Computed values of elastic constant C12 and maximum atomic spin moment for crystals of space group Fm-3m

Calculations with PBE in Quantum ESPRESSO were carried out for 6 crystals of space group Fm-3m, and the resulting elastic constant C12 and maximum atomic spin moment are tabulated below. The mean atomic mass is not a result of the calculations but follows directly from the chemical formula.

```
crystal    C12 (GPa)  max. spin moment of an atom (μB)  mean atomic mass (u)
HfNiF6            34                               1.7                  43.9
TiNiF6            29                               1.7                  27.6
Cs2NaCrF6         28                               2.4                  45.5
ZrNiF6            28                               1.7                  33.0
K2ReBr6            8                               1.9                  82.6
K2ReI6             7                               2.1                 114.0
```

The elastic constant C12 and the mean atomic mass are seen to move in opposite directions in most cases, so that crystals with a higher elastic constant C12 tend to show a lower mean atomic mass. An exception to this is found in HfNiF6 and TiNiF6. The elastic constant C12 of HfNiF6 is higher (34 GPa against 29 GPa), yet its mean atomic mass is higher, at 43.9 u compared with 27.6 u. The table may be divided into the 3 crystals that contain nickel and the others. The mean elastic constant C12 is 30 GPa in the first group and 14 GPa in the second.